For 12 crystals that contain silicon, the bulk modulus and Young's modulus were computed at the HSE06 level with the unnamed code. The results are collected in the table. The mean atomic mass is not a result of the calculations but follows directly from the formula. Whether each of these crystals can actually be made is not shown by such calculations, and some are known only on paper.

```
crystal       structure  bulk modulus (GPa)  mean atomic mass (u)  Young's modulus (GPa)
SiO2              I-42d               26.05                 20.03                  68.82
FeSi2            P4/mmm              214.38                 37.34                 366.07
ZnSiP2            P-4m2               92.96                 38.85                 142.55
Al3Co4Si             R3              196.38                 43.10                 284.57
NiSiGe           P4/mmm              136.89                 53.14                 113.02
ZnAl2SiAs4        I-42m               75.67                 55.89                 113.80
Zn2CdCo6Si3        Cmmm              189.07                 56.75                 257.38
Nb2NiSi2           Immm              220.02                 60.14                 344.38
MgSiSbAs     I2_12_12_1               55.48                 62.27                  69.67
NiPtSi2          Pmn2_1              187.87                 77.49                 214.12
WSiGe              I4mm              219.16                 94.85                 444.30
AuSi          NiAs type              113.98                112.53                  55.49
```

- Crystals with a higher Young's modulus tend to have a higher bulk modulus as well.
- Against this trend, the bulk modulus of ZnSiP2 (92.96 GPa) is lower than that of NiSiGe (136.89 GPa), even though the Young's modulus of ZnSiP2 (142.55 GPa) is higher than that of NiSiGe (113.02 GPa).
- The bulk modulus ranges from 26.05 GPa for SiO2 to 220.02 GPa for Nb2NiSi2.